**Results for crystals of two elements: band gaps**

The calculations used PBE as implemented in VASP. They were carried out for 7 crystals of two elements. The table gives the resulting band gaps. Before these calculations, all structures were relaxed with PBEsol. The column of mean atomic mass was not calculated. It is derived from each formula.

| crystal | mean atomic mass (u) | band gap (eV) |
|---|---|---|
| PtRh (P-3m1) | 149.00 | 0.00 |
| PbS (rock salt) | 119.63 | 0.29 |
| SiSn3 (P-4m2) | 96.05 | 0.00 |
| CdAs2 (I4_122) | 87.42 | 0.33 |
| Ga7Mo (Fm-3m) | 73.00 | 0.00 |
| SnO2 (I4_1/amd) | 50.24 | 1.61 |
| Sc2O3 (Ia-3) | 27.58 | 3.91 |

The table shows a tendency. A larger band gap usually comes with a lower mean atomic mass. An exception appears with PbS and Ga7Mo. With 0.29 eV, PbS has the larger band gap, while Ga7Mo has 0.00 eV. The mean atomic mass of PbS, 119.63 u, is higher than the 73.00 u of Ga7Mo.